**Point defects in crystals that contain tin and their distance to the site's neighbours and change in volume per atom**

The distance to the site's neighbours and change in volume per atom of 12 point defects in crystals that contain tin were calculated with MACE-MPA-0 in MACE, and the results are collected in the following table.

\begin{tabular}{lrrrr}
\hline
crystal & crystal structure & defect & mean distance to neighbours (Å) & change in volume (\%) \\
\hline
Ba2TaSnO6 & P4/mmm & 25\% K & 2.9646 & -4.530 \\
Sn & I4\_1/amd & 6.25\% Al & 2.9702 & -2.462 \\
TiMn2SnO6 & R3 & Sc-doped, cell of 40 atoms & 2.1452 & 0.424 \\
Cu3Ag3Sn2 & Pmm2 & 12.5\% In & 2.9342 & 0.576 \\
Sn2Pb3Se4S & R3m & 8.33\% P & 2.9366 & -1.190 \\
Cu2ZnSnSe4 & I-42m & Ir-doped, cell of 32 atoms & 2.4189 & -1.768 \\
BaZnSnSb2 & Cmc2\_1 & S-doped, cell of 30 atoms & 3.1932 & -0.452 \\
Cu2ZnSnS4 & I-4 & Ni-doped, cell of 32 atoms & 2.2339 & -1.448 \\
Si3GeSn2C4 & P3m1 & P-doped, cell of 40 atoms & 2.3906 & 2.897 \\
Si2GeSn & P-4m2 & Bi-doped, +0.75\% biaxial strain in the (001) plane, cell of 32 atoms & 2.6930 & 0.330 \\
Si3Ge4Sn & Cm & 8.33\% B & 2.1698 & -2.398 \\
HfSn3S8 & R-3m & 12.5\% Cl & 2.8292 & 6.125 \\
\hline
\end{tabular}

The largest change in volume per atom in the table belongs to HfSn3S8 with 12.5% Cl (6.125 %), the smallest change in volume per atom to Ba2TaSnO6 with 25% K (-4.530 %). No clear relation between change in volume per atom and distance to the site's neighbours is apparent in this table.